**Computed values for sheets that contain tin: band gap, layer spacing and mean nearest-neighbour distance**

Each row of the table is one of 9 sheets that contain tin. The band gap, layer spacing and mean nearest-neighbour distance are given for each. The calculations used rVV10 and were run in the unnamed plane-wave code.

| crystal | form | band gap (eV) | layer spacing (Å) | mean nearest-neighbour distance (Å) |
|---|---|---|---|---|
| CuSnO2 | 3 layers | 0.000 | 4.3743 | 2.04 |
| SnTe | 2 layers | 0.576 | 6.4878 | 3.03 |
| GeSnSe2 | 5 layers | 0.000 | 5.7563 | 2.68 |
| SiSnTe | 2 layers | 0.000 | 10.8788 | 2.96 |
| SnBiSbTe4 | turned 180°, Te over Te | 0.578 | 15.1782 | 3.13 |
| PbSnS2 | 5 layers | 0.000 | 5.9378 | 2.68 |
| SnPb3O4 | 3 layers | 0.899 | 5.0902 | 2.29 |
| HfSn3S8 | 2 layers | 0.746 | 5.8669 | 2.60 |
| SnO | 3 layers | 1.826 | 5.9354 | 2.16 |

A rough rule holds in this set. A larger mean nearest-neighbour distance tends to come with a larger layer spacing. Treat it as a tendency only. The trend does not hold for every pair. Compare GeSnSe2 with SnO. The mean nearest-neighbour distance of GeSnSe2 is 2.68 Å, that of SnO is 2.16 Å. But the layer spacing of GeSnSe2 is smaller, at 5.7563 Å against 5.9354 Å. Which crystal has the largest layer spacing? It is SnBiSbTe4, at 15.1782 Å. The smallest belongs to CuSnO2, at 4.3743 Å. In this table, 3 crystals contain tellurium. Their mean layer spacing is 10.8483 Å. The remaining crystals average 5.4935 Å.